Computed values of band gap and formation energy for crystals that contain indium

I used VASP with r2SCAN to calculate the band gap and formation energy of 11 crystals that contain indium. The table collects the results. Unlike the other columns, the mean atomic mass comes from the formula, not from the calculations.

```
crystal         structure  band gap (eV)  formation energy (eV/atom)  mean atomic mass (u)
InAuSnO4           Pmc2_1            0.0                     -1.2983                  70.6
In4SbAs2P              Pm            0.0                     -0.3127                  95.2
AlIn3Sb2P2            R3m            0.0                     -0.2424                  84.6
GaIn4Sb4N              Cm            0.0                     -0.0948                 103.0
Sc3Ga2In2AsN8          Pm            0.0                     -0.7327                  43.2
Ga2InSb2As           Imm2            0.3                     -0.2893                  95.5
Ga3In2As4P            R3m            0.4                     -0.4082                  76.9
InAgTeS        I2_12_12_1            0.7                     -0.4478                  95.6
InTlTe2            I4/mcm            0.9                     -0.4925                 143.6
GaInBN3              Imm2            1.4                     -0.2599                  39.6
In4Br7               R-3m            2.6                     -1.0064                  92.6
```

I see no clear relation between the band gap and the formation energy in this table. The formation energy ranges from -1.2983 eV/atom for InAuSnO4 to -0.0948 eV/atom for GaIn4Sb4N.